## Calculated mean nearest-neighbour distance and electron affinity of sheets that contain carbon

The 9 sheets that contain carbon considered here were each calculated with PBEsol, using VASP 6.6.1, and their mean nearest-neighbour distance and electron affinity are collected in the table.

| crystal | mean nearest-neighbour distance (Å) | electron affinity (eV) |
|---|---|---|
| GeC | 1.8554 | 2.79 |
| GeSnC2 | 1.9035 | 2.99 |
| SnC | 2.0566 | 3.49 |
| Si3C5 | 1.6018 | 3.55 |
| Si5C3 | 1.8554 | 3.60 |
| Si7C | 2.0141 | 4.72 |
| Ge2CO2 | 1.8354 | 5.83 |
| VPC2 | 1.8724 | 6.01 |
| Sn2CO2 | 2.0292 | 6.20 |

The data do not indicate a systematic dependence of the electron affinity on the mean nearest-neighbour distance. With a mean nearest-neighbour distance of 2.0566 Å, SnC stands at the top of the set. Si3C5 stands at the bottom, with 1.6018 Å.